Calculated volume per atom, density, net spin moment per atom and formation energy of crystals of space group R-3m

This table gives the volume per atom, density, net spin moment per atom and formation energy of 7 crystals of space group R-3m. All values were calculated with LDA using CP2K.

\begin{tabular}{lrrrr}
\hline
crystal & volume per atom (Å³) & density (g/cm³) & net moment per atom (μB) & formation energy (eV/atom) \\
\hline
Co3Pb2 & 15.59 & 12.595 & 0.785 & 0.3305 \\
Fe3Pb2 & 16.11 & 11.993 & 1.312 & 0.2928 \\
CdNiO2 & 10.47 & 8.049 & 0.489 & -0.8732 \\
NiO & 8.39 & 7.387 & 0.000 & -0.7949 \\
ZnNiO2 & 8.98 & 7.218 & 0.498 & -1.1163 \\
NiI2 & 27.38 & 6.318 & 0.630 & -0.3851 \\
AlCo & 11.51 & 6.197 & 0.314 & -0.2531 \\
\hline
\end{tabular}

- The smallest net spin moment per atom in this set is that of NiO (0.000 μB), and the largest is that of Fe3Pb2 (1.312 μB).
- As a rule, though with some exceptions, I find a larger volume per atom for crystals whose net spin moment per atom is larger.
- The tendency does not hold for ZnNiO2 and AlCo. The net spin moment per atom of ZnNiO2 is larger (0.498 μB, against 0.314 μB for AlCo). Its volume per atom is smaller (8.98 Å³, against 11.51 Å³).
- Of the crystals in the table, 3 contain oxygen. Their mean net spin moment per atom is 0.329 μB, while that of the others is 0.760 μB.